**A computational survey of volume per atom, formation energy and band gap in crystals of two elements**

This table lists 6 crystals of two elements together with their volume per atom, formation energy and band gap, each computed with PBE+D3 as implemented in GPAW 26.7.0.

| crystal | structure | volume per atom (Å³) | formation energy (eV/atom) | band gap (eV) |
|---|---|---|---|---|
| SbI3 | R-3 | 42.20 | -0.66 | 2.034 |
| InSe | P-6m2 | 29.80 | -0.54 | 0.259 |
| CdS | zinc blende | 24.97 | -0.73 | 1.113 |
| ZnAg | CsCl type | 15.65 | -0.14 | 0.000 |
| Ag2H | CdI2 type | 12.26 | 0.19 | 0.000 |
| Li2H | CdI2 type | 10.86 | -0.27 | 0.000 |

The band gap and the formation energy broadly move in opposite directions: where the former is larger, the latter is usually lower. SbI3 and CdS run counter to this tendency. The band gap of SbI3 (2.034 eV) exceeds that of CdS (1.113 eV), whereas the formation energy of SbI3 (-0.66 eV/atom) is higher than that of CdS (-0.73 eV/atom). Band gaps calculated with PBE+D3 are generally smaller than the measured values.